## Ionisation energy, effective electron mass and band gap of single layers

We begin with a table of 11 single layers and their ionisation energy, effective electron mass and band gap. The values come from calculations with r2SCAN, carried out in VASP.

| crystal | ionisation energy (eV) | electron mass (mₑ) | band gap (eV) |
|---|---|---|---|
| BaSb2Te4 | 5.566 | 0.132 | 1.01 |
| BiSBr | 7.098 | 0.154 | 1.91 |
| Mg2Br3Cl | 7.061 | 0.373 | 4.29 |
| MgI2 | 6.774 | 0.396 | 4.27 |
| ZrSn2Se6 | 6.248 | 0.526 | 0.64 |
| VReSe4 | 5.346 | 0.617 | 1.05 |
| TiS3 | 5.562 | 0.633 | 0.55 |
| BiCl3 | 8.030 | 0.763 | 3.81 |
| ZrHfSn2S8 | 6.959 | 0.800 | 1.67 |
| Zr2PtSe2S4 | 6.372 | 0.837 | 1.41 |
| ZnPbCl6 | 8.354 | 1.793 | 2.12 |

Among the crystals in the table, ZnPbCl6 has the highest ionisation energy (8.354 eV), and VReSe4 has the lowest ionisation energy (5.346 eV). Crystals with a higher ionisation energy tend to have a larger band gap as well.

The tendency is not without exceptions. Compare BiSBr with MgI2: the ionisation energy of BiSBr, 7.098 eV, is higher than the 6.774 eV of MgI2, and yet the band gap of BiSBr, 1.91 eV, is smaller than that of MgI2, 4.27 eV. Although BiSBr and Mg2Br3Cl differ little in ionisation energy (7.098 eV against 7.061 eV), their band gaps are clearly apart: 1.91 eV against 4.29 eV. The mean ionisation energy is 7.815 eV for the 3 crystals that contain chlorine, and 6.241 eV for those that do not.